**A survey of sodium vacancies: computed outward shift of the neighbours and defect formation energy**

Calculations with SevenNet at the SevenNet-l3i5 level supply the outward shift of the neighbours and defect formation energy of the 10 sodium vacancies assembled in the table.

| crystal | crystal structure | defect | mean outward shift of neighbours (Å) | defect formation energy (eV) |
|---|---|---|---|---|
| KNaTiO3 | C2/c | Na vacancy, cell of 35 atoms | 0.108 | 3.2 |
| Th3Na | Cu3Au type | Na vacancy, cell of 31 atoms | -0.149 | -0.2 |
| NaLiAl2Se4 | C222_1 | Na vacancy, cell of 31 atoms | -0.071 | 1.9 |
| NaRhO2 | R-3m | Na vacancy, −3% biaxial strain in the (0001) plane, cell of 27 atoms | 0.040 | 1.5 |
| NaMgBO3 | C2/c | Na vacancy, cell of 35 atoms | 0.063 | 3.5 |
| NaBr | rock salt | Na vacancy, cell of 31 atoms | 0.107 | 3.1 |
| Na6BrCl5 | C2/m | Na vacancy (next to 1 Br and 5 Cl), cell of 35 atoms | 0.134 | 3.6 |
| Na7Al3O8 | P-1 | Na vacancy (site 7 of 7), cell of 35 atoms | 0.198 | 2.6 |
| NaCuO | I4/mmm | Na vacancy, cell of 35 atoms | 0.158 | 2.0 |
| Na6BiP | P-6m2 | Na vacancy (11-fold site), cell of 23 atoms | -0.097 | 0.4 |

The data suggest that the outward shift of the neighbours is generally larger in crystals whose defect formation energy is higher. A counterexample is provided by the Na vacancy in NaMgBO3, whose defect formation energy is higher than that of the Na vacancy in NaCuO (3.5 eV against 2.0 eV) while its outward shift of the neighbours is smaller (0.063 Å against 0.158 Å). Of the crystals in the table, the Na vacancy in Na6BrCl5 has the highest defect formation energy, at 3.6 eV, while the Na vacancy in Th3Na has the lowest, at -0.2 eV.

Throughout, the defects are taken to be neutral, and their energies are referred to the pure elements with which atoms are exchanged.